**Sheets that contain selenium: interlayer binding energy and band gap**

Listed below are 10 sheets that contain selenium together with their interlayer binding energy and band gap. All values were calculated with PBE+D3(BJ) using VASP 6.6.1.

| crystal | form | binding energy of the two layers (J/m²) | band gap (eV) |
|---|---|---|---|
| TaSe2 | turned 180°, Se over a hollow | 0.576 | 0.0 |
| VTeSe | turned 180°, Se over V | 0.581 | 0.0 |
| NbSeS | parallel, Se over S | 0.388 | 0.0 |
| Sb2Se3 | parallel, Se over a deeper Se | 0.409 | 0.3 |
| Sb2Te2Se | turned 180°, Se over Sb | 0.425 | 0.4 |
| BiSbSe3 | parallel, Se over Sb | 0.343 | 0.5 |
| GaSbSe2S | parallel, Se over S | 0.225 | 0.5 |
| PtSeS | turned 180°, Se over Se | 0.505 | 0.7 |
| Sc2CdSe4 | parallel, Se over Se | 0.193 | 1.3 |
| Ga2SeS | parallel, Se over Ga | 0.288 | 1.7 |

The highest interlayer binding energy in the table is found for VTeSe (0.581 J/m²), the lowest for Sc2CdSe4 (0.193 J/m²). In general, the interlayer binding energy is lower where the band gap is larger. This does not hold for every pair. PtSeS has a larger band gap than NbSeS (0.7 eV against 0.0 eV), but a higher interlayer binding energy (0.505 J/m² against 0.388 J/m²).